Summary of maximum atomic spin moment and maximum gap near the Fermi level across point defects in crystals that contain oxygen

Calculated maximum atomic spin moment and maximum gap near the Fermi level for 6 point defects in crystals that contain oxygen are tabulated here. Method: PBEsol, program: Quantum ESPRESSO.

<table>
<tr><th>crystal</th><th>crystal structure</th><th>defect</th><th>max. spin moment of an atom (μB)</th><th>max. gap near the Fermi level (eV)</th></tr>
<tr><td>Li7NbO6</td><td>R3</td><td>Li vacancy (site 3 of 3), cell of 27 atoms</td><td>0.141</td><td>3.8</td></tr>
<tr><td>LiNO3</td><td>R-3c</td><td>Li vacancy, cell of 39 atoms</td><td>0.036</td><td>3.1</td></tr>
<tr><td>HfO2</td><td>P4_2/nmc</td><td>6.25% F, −3% biaxial strain in the (001) plane</td><td>0.065</td><td>4.2</td></tr>
<tr><td>MgZn3O4</td><td>Pm</td><td>6.25% N</td><td>0.358</td><td>1.1</td></tr>
<tr><td>SnO2</td><td>P4_2/mnm</td><td>Sn vacancy, cell of 23 atoms</td><td>0.610</td><td>1.1</td></tr>
<tr><td>ScInSi2O7</td><td>C2</td><td>7.14% N</td><td>0.464</td><td>2.0</td></tr>
</table>

As a rule, though not without exceptions, a crystal with a larger maximum atomic spin moment has a smaller maximum gap near the Fermi level. The Li vacancy in Li7NbO6 and the Li vacancy in LiNO3 run against this: the Li vacancy in Li7NbO6 has the larger maximum atomic spin moment (0.141 μB against 0.036 μB), yet its maximum gap near the Fermi level is larger, 3.8 eV against 3.1 eV.